## Computed elastic constant C11, elastic constant C33 and elastic constant C44 for crystals that contain nitrogen

Here are 8 crystals that contain nitrogen. Their elastic constant C11, elastic constant C33 and elastic constant C44 were calculated with PBE+D3(BJ) in the unnamed plane-wave code.

```
crystal      structure  C11 (GPa)  C33 (GPa)  C44 (GPa)
Zn2NCl             R3m     138.91       52.1          5
B4PN3            P-6m2     614.36       27.3          7
AlBPN            P-6m2     442.98       33.0          9
Al4B4AsP3N4      P-6m2     433.65       32.8          9
ZrTiTe2N           R3m     149.99       72.9         13
YGaN2            P-4m2     218.88      166.3         28
MgSiN2             R3m     310.50      363.4         55
ZnSiN2             R3m     328.21      367.7         75
```

A higher elastic constant C44 usually goes with a higher elastic constant C33. Al4B4AsP3N4 breaks the pattern relative to Zn2NCl, with a higher elastic constant C44 (9 GPa vs 5 GPa) but a lower elastic constant C33 (32.8 GPa vs 52.1 GPa).